## Results for films with (0001) faces: net spin moment per atom and work function

We calculated the net spin moment per atom and work function of 10 films with (0001) faces with PBEsol, using the unnamed code, and collect the results here.

```
crystal           crystal structure                     film  net moment per atom (μB)  work function (eV)
TiNiO3(0001)                    R-3                   18.1 Å                      0.39               6.735
InNi3(0001)                P6_3/mmc                   10.4 Å                      0.18               4.838
GaFe6Sn(0001)                     –   8 Å, Ga at the surface                      1.69               4.782
Mn3Sn(0001)                P6_3/mmc                    4.2 Å                      2.00               4.531
TiFeO3(0001)                    R-3                    9.2 Å                      0.80               4.324
Ti20Al9Si6(0001)                  –  11 Å, Si at the surface                      0.17               4.231
Fe2O3(0001)                    R-3c                    8.8 Å                      0.80               3.743
EuCd2As2(0001)                P-3m1                   21.3 Å                      1.40               3.412
V2O3(0001)                     R-3c                    9.5 Å                      0.52               3.302
Sr3MnN3(0001)                P6_3/m                    5.2 Å                      0.14               2.518
```

Of all the crystals listed, TiNiO3(0001) has the largest work function (6.735 eV) and Sr3MnN3(0001) the smallest (2.518 eV). The net spin moment per atom and the work function do not show any clear connection across these crystals. Averaged over the 3 crystals that contain titanium, the work function is 5.097 eV. For the rest of the table it is 3.875 eV.